The mean nearest-neighbour distance, formation energy and density of states near the Fermi level listed here for 14 crystals that contain cobalt are calculated values. We obtained them with r2SCAN in VASP.

| crystal | structure | mean nearest-neighbour distance (Å) | formation energy (eV/atom) | DOS within 0.2 eV of the Fermi level (states/eV per atom) |
|---|---|---|---|---|
| MnCoPd6 | P4/mmm | 2.7260 | -0.19 | 0.8 |
| Co3Pt | Cu3Au type | 2.5842 | -0.11 | 0.7 |
| Ti3Co2Cu | P4/mmm | 2.5735 | -0.21 | 1.2 |
| Ti4Co4NiRu | P4/mmm | 2.5156 | -0.30 | 0.9 |
| CoNiCuIr | P3m1 | 2.4932 | 0.07 | 0.8 |
| CaCo2As2 | I4/mmm | 2.4778 | -0.63 | 0.4 |
| TaNbCo6 | P-6m2 | 2.4568 | -0.04 | 0.8 |
| CoPt2W2Si4 | P3m1 | 2.4071 | 0.02 | 0.5 |
| CoPt3Si3Ge | Pm | 2.3629 | -0.58 | 0.3 |
| CoNiPtSi3 | Pmm2 | 2.3200 | -0.31 | 0.5 |
| CoNiS3 | R-3 | 2.2383 | -0.42 | 0.7 |
| Mg2Co3Pt3C2 | P-4m2 | 2.1404 | -0.10 | 0.3 |
| CoRe2B2 | P4/mbm | 2.0754 | -0.22 | 0.6 |
| CdCo4O5 | I-4m2 | 1.9919 | -1.11 | 0.2 |

As a rule, the mean nearest-neighbour distance is larger where the density of states near the Fermi level is higher. This is a tendency, not a strict law. CoNiS3 and CaCo2As2 go against this tendency. CoNiS3 has the higher density of states near the Fermi level of the two (0.7 states/eV per atom against 0.4 states/eV per atom), yet its mean nearest-neighbour distance (2.2383 Å) is smaller than that of CaCo2As2 (2.4778 Å). A further exception is CoRe2B2. Its density of states near the Fermi level is higher than that of CoPt3Si3Ge (0.6 states/eV per atom against 0.3 states/eV per atom), but its mean nearest-neighbour distance is smaller (2.0754 Å against 2.3629 Å). Of the crystals listed, MnCoPd6 has the largest mean nearest-neighbour distance (2.7260 Å) and CdCo4O5 the smallest (1.9919 Å).